The density of states near the Fermi level and work function given here for 9 films that contain titanium are results of PBE calculations carried out with GPAW.

```
crystal,crystal structure,film,DOS within 0.2 eV of the Fermi level (states/eV per atom),work function (eV)
Zr3Ti2C5(001),–,"12 Å, Ti at the surface",0.19,4.846
ZrTiC2(11-20),R-3m,9.6 Å,0.32,3.434
Zr2TiC3(001),Immm,4.9 Å,0.45,3.316
TiPtSi2(010),–,"13 Å, Pt at the surface",0.51,4.682
Ti3Ni2PtGe6(110),–,"10 Å, Pt at the surface",0.64,4.514
TiMoSi2(100),Pmn2_1,7.9 Å,0.73,4.291
TiVSi2Ge2(110),F222,8.4 Å,0.79,4.101
ZrTi2O(100),Cmmm,11.7 Å,0.98,3.834
Ti2SiGe(010),C2/m,3.7 Å,1.58,3.814
```

For these crystals, the work function shows no clear dependence on the density of states near the Fermi level. The mean density of states near the Fermi level is 0.32 states/eV per atom for the 3 crystals that contain carbon and 0.87 states/eV per atom for all others in the table.